**Effective hole mass and band gap of crystals of three elements**

For 7 crystals of three elements we have calculated the effective hole mass and band gap with PBE, using SIESTA 5.4.2, and the results are collected in the following table. The starting point for these calculations was a set of structures already relaxed with PBE+D3(BJ).

| crystal | structure | hole mass (mₑ) | band gap (eV) |
|---|---|---|---|
| LuYCl6 | C2 | 1.545 | 4.5 |
| HfPt2S6 | C2/m | 1.091 | 0.8 |
| PtSnS4 | P3m1 | 1.039 | 0.7 |
| MgSn3O4 | Amm2 | 0.877 | 0.8 |
| ZnSn3O4 | Amm2 | 0.792 | 0.7 |
| HfPtS4 | P2/m | 0.580 | 0.6 |
| HfSn2S6 | R-3 | 0.539 | 0.4 |

The effective hole mass is largest for LuYCl6, where it reaches 1.545 mₑ, and smallest for HfSn2S6, where it comes to 0.539 mₑ. In most cases, a crystal with a larger band gap also has a larger effective hole mass, though this should be read as a tendency rather than a strict rule. MgSn3O4 is one case that doesn't fit. Its band gap of 0.8 eV is larger than the 0.7 eV of PtSnS4. Its effective hole mass of 0.877 mₑ is smaller than the 1.039 mₑ of PtSnS4.